The density and Poisson's ratio of 12 crystals of space group P3m1 were obtained from PET-MAD-S 1.6 calculations performed with UPET and are collected in the table.

| crystal | density (g/cm³) | Poisson's ratio |
|---|---|---|
| CuAgRhIr | 13.546 | 0.2996 |
| ZrV5CN5 | 6.478 | 0.2311 |
| InBSb2 | 6.001 | 0.2784 |
| Zn3Cd3Te5Se | 5.621 | 0.3192 |
| Zn2CdTe2Se | 5.590 | 0.3098 |
| ZnCdTeSe | 5.563 | 0.3282 |
| MgZn5Te5S | 5.089 | 0.2991 |
| Al2In4As5P | 4.878 | 0.2901 |
| MgZn6HgS8 | 4.375 | 0.3264 |
| VSiC2 | 3.917 | 0.2845 |
| Ca2BiCl | 3.853 | 0.4103 |
| Al6AsP5 | 2.592 | 0.2511 |

Of all entries, Ca2BiCl has the highest Poisson's ratio and ZrV5CN5 the lowest, with 0.4103 and 0.2311 respectively. The Poisson's ratio and the density appear to be unrelated within this set. The Poisson's ratio of CuAgRhIr, 0.2996, is close to that of MgZn5Te5S, 0.2991. The density, however, is 13.546 g/cm³ for CuAgRhIr and 5.089 g/cm³ for MgZn5Te5S.